**Crystals with the fluorite structure: elastic constant C12 and mean nearest-neighbour distance**

Calculated with vdW-DF-cx in SIESTA: elastic constant C12 and mean nearest-neighbour distance for 6 crystals with the fluorite structure.

<table>
<tr><th>crystal</th><th>C12 (GPa)</th><th>mean nearest-neighbour distance (Å)</th></tr>
<tr><td>GeSn2</td><td>43.74</td><td>3.0149</td></tr>
<tr><td>NiSi2</td><td>124.67</td><td>2.3555</td></tr>
<tr><td>CoSi2</td><td>153.65</td><td>2.3194</td></tr>
<tr><td>SnO2</td><td>51.08</td><td>2.2311</td></tr>
<tr><td>ZrO2</td><td>110.29</td><td>2.2026</td></tr>
<tr><td>TiO2</td><td>84.65</td><td>2.0785</td></tr>
</table>

The elastic constant C12 of CoSi2, 153.65 GPa, is the highest in the table. That of GeSn2, 43.74 GPa, is the lowest. Between elastic constant C12 and mean nearest-neighbour distance the table shows no evident link.